A table of pair interaction energy and gap between filled and empty levels for point defects in crystals that contain nitrogen

For 6 point defects in crystals that contain nitrogen, we calculated the pair interaction energy and gap between filled and empty levels using PBEsol as implemented in the unnamed plane-wave code, and the results are collected here.

```
crystal,crystal structure,defect,"pair interaction energy, negative for attraction (eV)",gap between filled and empty levels (eV)
MgGeN2,R-3m,"close pair of C dopants, cell of 28 atoms",-0.75,0.80
Y2Sc2InN5,R3m,"close pair of Si dopants, cell of 30 atoms",-3.40,0.00
Si2N2O,Cmc2_1,"middle pair of Nb dopants, cell of 40 atoms",-0.31,0.37
GaN,zinc blende,"middle pair of Se dopants, cell of 32 atoms",-1.31,1.17
MgCN2,R-3m,"close pair of Ge dopants, cell of 64 atoms",-2.66,0.64
NbN,I4_1md,"middle pair of Hf dopants, cell of 36 atoms",0.06,0.00
```

The pair interaction energy ranges from −3.40 eV for Y2Sc2InN5 (close pair of Si dopants) to 0.06 eV for NbN (middle pair of Hf dopants). Across these crystals, the pair interaction energy gives little guide to the gap between filled and empty levels.